**A table of mean nearest-neighbour distance and density for crystals of space group Imm2**

Using SevenNet-0 in SevenNet 0.13.0, we calculated the mean nearest-neighbour distance and density of 11 crystals of space group Imm2, and the results are listed below.

| crystal | mean nearest-neighbour distance (Å) | density (g/cm³) |
|---|---|---|
| LiTiFeO4 | 1.9930 | 4.0 |
| Ga4InP5 | 2.3988 | 4.2 |
| KCuSbO3 | 2.0773 | 5.4 |
| Mg2Cd3O5 | 2.0707 | 5.2 |
| SiGeSn2 | 2.5356 | 4.9 |
| TaW3Si7Ge | 2.6164 | 9.8 |
| VW3Si7Ge | 2.5806 | 8.8 |
| Ga3AsN2 | 2.0873 | 5.7 |
| MgCd2O3 | 2.0775 | 5.4 |
| NbW3Si7Ge | 2.6181 | 8.9 |
| MgCu2O3 | 1.9727 | 4.7 |

There is a general tendency for the density to be higher in crystals whose mean nearest-neighbour distance is larger. Exceptions exist. Take Ga4InP5: its mean nearest-neighbour distance, 2.3988 Å, is larger than that of KCuSbO3, 2.0773 Å. Yet its density, 4.2 g/cm³, is lower than that of KCuSbO3, 5.4 g/cm³. With one element replaced by its heavier group neighbour at each step, the density climbs throughout: VW3Si7Ge 8.8 g/cm³, NbW3Si7Ge 8.9 g/cm³, TaW3Si7Ge 9.8 g/cm³.